Calculated minimum direct gap, formation energy, effective electron mass and density for crystals of space group R3 that contain oxygen

The table lists the minimum direct gap, formation energy, effective electron mass and density of 15 crystals of space group R3 that contain oxygen, calculated with PBEsol in the unnamed code.

| crystal | minimum direct gap (eV) | formation energy (eV/atom) | electron mass (mₑ) | density (g/cm³) |
|---|---|---|---|---|
| LiTi2BiO6 | 2.843 | -2.510 | 1.66 | 5.99 |
| ScAl3O6 | 5.262 | -3.186 | 2.44 | 3.99 |
| Mg2Zn3CdO6 | 1.200 | -1.780 | 0.20 | 5.04 |
| TaNbAg2O6 | 1.825 | -1.948 | 0.66 | 8.12 |
| Mg2SiGeO6 | 4.801 | -2.517 | 0.40 | 4.38 |
| GaInO3 | 1.747 | -1.681 | 0.19 | 6.68 |
| LaSc2BiO6 | 2.979 | -3.001 | 0.68 | 6.65 |
| KLiTa2O6 | 2.922 | -2.697 | 0.95 | 6.81 |
| Zn3TeO6 | 1.267 | -1.312 | 0.22 | 6.49 |
| Li2BiSbO6 | 1.935 | -1.478 | 0.45 | 6.14 |
| MgHfAl2O6 | 5.125 | -3.109 | 0.62 | 6.03 |
| ScAl2SbO6 | 2.787 | -2.675 | 0.77 | 5.11 |
| Lu2MgHfO6 | 4.478 | -3.381 | 0.42 | 8.74 |
| TiZn2GeO6 | 2.939 | -2.017 | 1.57 | 5.86 |
| Y2AlGaO6 | 4.957 | -3.072 | 0.58 | 5.81 |

The largest minimum direct gap belongs to ScAl3O6 at 5.262 eV, the smallest minimum direct gap to Mg2Zn3CdO6 at 1.200 eV. A larger minimum direct gap tends to go with a lower formation energy.

TiZn2GeO6 goes against this: its minimum direct gap is larger than that of ScAl2SbO6 (2.939 eV against 2.787 eV), yet its formation energy is higher (-2.017 eV/atom against -2.675 eV/atom). A further exception: with 4.801 eV against 2.979 eV, Mg2SiGeO6 has a larger minimum direct gap than LaSc2BiO6, yet a higher formation energy (-2.517 eV/atom against -3.001 eV/atom). LaSc2BiO6 (2.979 eV) and TiZn2GeO6 (2.939 eV) hardly differ in minimum direct gap, but their formation energy is -3.001 eV/atom and -2.017 eV/atom. The minimum direct gap averages 4.533 eV among the 4 crystals that contain aluminium and 2.631 eV among the rest.